### Calculated net spin moments per atom for crystals of four elements

This table holds net spin moments per atom for 7 crystals of four elements. The values come from PBE+U calculations in SIESTA. Geometries were relaxed with PBEsol in a preceding step. The column for mean atomic mass is derived from the formula alone.

| crystal | structure | net moment per atom (μB) | mean atomic mass (u) |
|---|---|---|---|
| Mn2BiSbO6 | R3 | 0.800 | 54 |
| NaLiMn3O6 | C2 | 0.455 | 26 |
| Na2CoGeO4 | Pmn2_1 | 0.375 | 30 |
| LiTiV2O6 | Cm | 0.300 | 25 |
| Ba2TiMnO6 | Fm-3m | 0.300 | 47 |
| TiFe2PbO6 | R3 | 0.000 | 46 |
| ZrTiMn2O6 | R3 | 0.000 | 34 |

Knowing the mean atomic mass of a crystal in this table says little about its net spin moment per atom. Mean net spin moment per atom: 0.150 μB for the 4 crystals that contain titanium, 0.543 μB for the rest.